Net spin moment per atom and density of states near the Fermi level in films with (11-20) faces

Here we compare net spin moment per atom and density of states near the Fermi level for 10 films with (11-20) faces. The values come from calculations with r2SCAN, run in VASP. Structure relaxation was done separately, with PBEsol.

| crystal | crystal structure | film | net moment per atom (μB) | DOS within 0.2 eV of the Fermi level (states/eV per atom) |
|---|---|---|---|---|
| Cs2TiPCl(11-20) | P-6m2 | 8.5 Å | 0.40 | 0.2 |
| TaVN2(11-20) | P-6m2 | 5.7 Å | 0.19 | 0.4 |
| CrB2(11-20) | P6/mmm | 7.4 Å | 0.39 | 0.5 |
| Al3Co(11-20) | R-3m | 5.6 Å | 0.33 | 0.5 |
| VC(11-20) | WC type | 9.8 Å | 0.31 | 0.6 |
| CoNiCu(11-20) | P3m1 | 3.7 Å | 0.92 | 0.7 |
| Ta6Cr4C5(11-20) | – | 8 Å, Cr at the surface | 0.61 | 0.7 |
| FeNiPt(11-20) | P3m1 | 6.6 Å | 1.42 | 0.7 |
| MnCo(11-20) | WC type | 6.1 Å | 2.65 | 0.9 |
| CoRu(11-20) | R-3m | 6.4 Å | 1.09 | 1.2 |

At the top of the range is CoRu(11-20), with the highest density of states near the Fermi level: 1.2 states/eV per atom. At the bottom is Cs2TiPCl(11-20), with 0.2 states/eV per atom. Look at net spin moment per atom and density of states near the Fermi level side by side. A larger net spin moment per atom usually comes with a higher density of states near the Fermi level. Take Cs2TiPCl(11-20) and VC(11-20). Cs2TiPCl(11-20) has the larger net spin moment per atom, 0.40 μB against 0.31 μB. But its density of states near the Fermi level is lower, 0.2 states/eV per atom against 0.6 states/eV per atom. The 4 crystals that contain cobalt have a mean density of states near the Fermi level of 0.8 states/eV per atom. The others average 0.5 states/eV per atom.